**Computed lattice parameter b, density and lattice parameter a of crystals of space group Cm that contain phosphorus**

For 7 crystals of space group Cm that contain phosphorus, I calculated the lattice parameter b, density and lattice parameter a with AM05, using VASP 6.6.1. The values are collected below. The mean atomic mass follows from the formula alone and was not calculated.

| crystal | b (Å) | density (g/cm³) | a (Å) | mean atomic mass (u) |
|---|---|---|---|---|
| Ta2AsP | 3.36 | 12.020 | 11.89 | 117 |
| Al3InSb2AsP | 4.22 | 4.250 | 14.02 | 68 |
| TaNbP4 | 3.24 | 7.084 | 8.81 | 66 |
| AlGa2InSb2AsP | 4.21 | 4.965 | 13.96 | 79 |
| Ga3InSb2AsP | 4.21 | 5.311 | 13.96 | 84 |
| Nb2AsP | 3.38 | 7.400 | 11.89 | 73 |
| TaNbAsP | 3.37 | 9.694 | 11.89 | 95 |

TaNbP4 shows the smallest lattice parameter b (3.24 Å), and Al3InSb2AsP the largest (4.22 Å). On the whole, the lattice parameter b follows the lattice parameter a: where the lattice parameter a is larger, the lattice parameter b is usually larger too. Averaged over the 3 crystals that contain indium, the lattice parameter b is 4.21 Å. For the rest of the table the mean is 3.34 Å.